# Densities of crystals of space group Pm-3m

Take 7 crystals of space group Pm-3m. Their densities were worked out with r2SCAN in VASP 6.6.1, and that is what the table shows. The mean atomic mass column is different from the others, since it comes straight from the formula rather than from any calculation.

| crystal | density (g/cm³) | mean atomic mass (u) |
|---|---|---|
| Bi | 10.01 | 208.98 |
| Ru | 10.81 | 101.07 |
| TaAl3Cd | 5.71 | 74.86 |
| Ti | 4.33 | 47.87 |
| LaB6 | 4.73 | 29.11 |
| Al | 2.29 | 26.98 |
| Li | 0.57 | 6.94 |

There is a tendency here: where the density is higher, the mean atomic mass is usually higher too. Compare Ru with Bi. The density is higher for Ru (10.81 g/cm³ against 10.01 g/cm³), but the mean atomic mass of Ru is lower (101.07 u against 208.98 u). So Bi has the heavier atoms and still the lower density, because its atoms take up more room, 34.66 Å³ each compared with 15.53 Å³ in Ru.